For 12 crystals of three elements, the density and volume per atom were calculated with PET-OMat-S, using UPET, and the results are collected in the following table. The mean atomic mass given in the table is not a result of the calculations but follows directly from the formula.

```
crystal            density (g/cm³)  volume per atom (Å³)  mean atomic mass (u)
LuAuSi (P-6m2)              11.524                19.214                133.34
NiPtSi2 (P2_1/m)             9.337                13.781                 77.49
TaNb2P3 (P2/m)               7.702                16.517                 76.61
GdScSb4 (Amm2)               7.275                26.221                114.87
TiCoGe (P31m)                7.213                13.768                 59.81
TaInS2 (P6_3/mmc)            6.966                21.447                 89.97
MnFeP2 (Cm)                  6.182                11.598                 43.18
HfGe5N8 (Pm)                 5.762                13.456                 46.69
GeSn2N4 (Pm)                 5.653                15.361                 52.30
SiGe4C3 (P-43m)              5.086                14.473                 44.33
AlIn2P3 (Imm2)               3.973                24.348                 58.26
NaHO (R3m)                   2.099                10.545                 13.33
```

At the extremes of the table are LuAuSi, whose density of 11.524 g/cm³ is the highest density listed, and NaHO, whose density of 2.099 g/cm³ is the lowest density. As a rule, though with some exceptions, the crystals with a higher density are also those with a higher mean atomic mass. One departure concerns MnFeP2 and AlIn2P3. With a density of 6.182 g/cm³, MnFeP2 exceeds AlIn2P3 (3.973 g/cm³), while its mean atomic mass, at 43.18 u, is lower than that of AlIn2P3, at 58.26 u. The atoms of AlIn2P3 take up more room than those of MnFeP2, at 24.348 Å³ per atom compared with 11.598 Å³. Because density equals the mean atomic mass divided by the volume per atom, this is sufficient to make AlIn2P3 the less dense of the two, even though its atoms are heavier. GdScSb4 and TiCoGe have nearly the same density, 7.275 g/cm³ and 7.213 g/cm³, yet clearly different values of mean atomic mass, 114.87 u and 59.81 u. The mean density is 8.649 g/cm³ among the 3 crystals that contain silicon and 5.869 g/cm³ among those that do not.